Calculations with PBE+D3(BJ), carried out in GPAW, provide the mean nearest-neighbour distance, formation energy and basal-plane Drude plasma energy of the 9 crystals that contain sulfur listed below.

```
crystal,structure,mean nearest-neighbour distance (Å),formation energy (eV/atom),basal-plane Drude plasma energy (eV)
HfTeS,P3m1,2.6509,-1.2492,2.287
TaS2,P6_3/mmc,2.4680,-1.1906,3.740
TaS2,R3m,2.4678,-1.1866,3.691
TaS2,R-3m,2.4673,-1.1612,5.673
TaS2,CdI2 type,2.4670,-1.1724,5.635
NbS2,CdI2 type,2.4668,-1.1641,5.204
NbS2,R3m,2.4636,-1.1860,3.649
NiS,P4/nmm,2.2041,-0.3622,5.738
FeS,P4/nmm,2.1679,-0.5675,3.708
```

As a rule, though not without exceptions, the crystals with the higher basal-plane Drude plasma energy are also those with the higher formation energy. This does not hold for TaS2 (CdI2 type) and FeS. The basal-plane Drude plasma energy is 5.635 eV for TaS2 (CdI2 type) and 3.708 eV for FeS, whereas the formation energy is -1.1724 eV/atom for TaS2 (CdI2 type) and -0.5675 eV/atom for FeS, so that the formation energy of TaS2 (CdI2 type) is lower. The results for TaS2 (P6_3/mmc) and NbS2 (R3m) do not follow the tendency either. TaS2 (P6_3/mmc) shows the higher basal-plane Drude plasma energy of the two (3.740 eV compared with 3.649 eV), whereas its formation energy, at -1.1906 eV/atom, is lower than the value of -1.1860 eV/atom obtained for NbS2 (R3m). A close match in basal-plane Drude plasma energy does not imply a close match in formation energy. The basal-plane Drude plasma energy of NbS2 (R3m) is 3.649 eV and that of FeS is 3.708 eV, while the corresponding formation energies are -1.1860 eV/atom and -0.5675 eV/atom. The highest basal-plane Drude plasma energy in the table belongs to NiS (5.738 eV). The lowest belongs to HfTeS (2.287 eV).